The following table gives calculated values of mean nearest-neighbour distance and formation energy for 11 crystals that contain germanium. All values were obtained with SCAN in VASP.

| crystal | mean nearest-neighbour distance (Å) | formation energy (eV/atom) |
|---|---|---|
| HfGeO4 (Cmmm) | 1.930 | -2.810 |
| MgGeN2 (R3m) | 1.881 | -0.529 |
| W2MoSi4Ge2 (Fmm2) | 2.591 | -0.213 |
| Ge6Te5Se (Cm) | 2.782 | -0.065 |
| GeTe (R3m) | 2.827 | -0.044 |
| Ge7Sn (P3m1) | 2.481 | 0.046 |
| Si4Ge5Sn (I-4m2) | 2.432 | 0.069 |
| Ge5SnPb4 (I-4m2) | 2.720 | 0.181 |
| Ge5Pb (P2_1) | 2.533 | 0.209 |
| Si4GeSn3 (Cm) | 2.482 | 0.226 |
| Si2Ge3Pb2C (Pmm2) | 2.252 | 0.360 |

No clear relation between the formation energy and the mean nearest-neighbour distance is evident in this table. Si2Ge3Pb2C stands at the upper end of the range, with a formation energy of 0.360 eV/atom, and HfGeO4 at the lower end, with -2.810 eV/atom.